Calculated lattice parameter c and density of crystals with the rutile structure that contain oxygen

For 15 crystals with the rutile structure that contain oxygen, the lattice parameter c and density were calculated with LDA using VASP 6.6.1, and the results are given below.

| crystal | c (Å) | density (g/cm³) |
|---|---|---|
| WO2 | 2.665 | 11.03 |
| IrO2 | 3.153 | 11.90 |
| VO2 | 2.723 | 4.92 |
| SnO2 | 3.199 | 6.99 |
| RhO2 | 3.061 | 7.47 |
| SiO2 | 2.673 | 4.31 |
| CeO2 | 3.598 | 6.29 |
| OsO2 | 3.182 | 11.75 |
| RuO2 | 3.079 | 7.32 |
| HfO2 | 3.180 | 9.63 |
| ZrO2 | 3.228 | 5.46 |
| TaO2 | 2.848 | 10.26 |
| ThO2 | 3.720 | 8.75 |
| TiO2 | 2.923 | 4.37 |
| PbO2 | 3.397 | 9.57 |

IrO2 has the highest density, 11.90 g/cm³, while SiO2 has the lowest, 4.31 g/cm³. Sorting the crystals by density reveals no clear pattern in the lattice parameter c. The density increases steadily in the series TiO2 4.37 g/cm³, ZrO2 5.46 g/cm³, HfO2 9.63 g/cm³.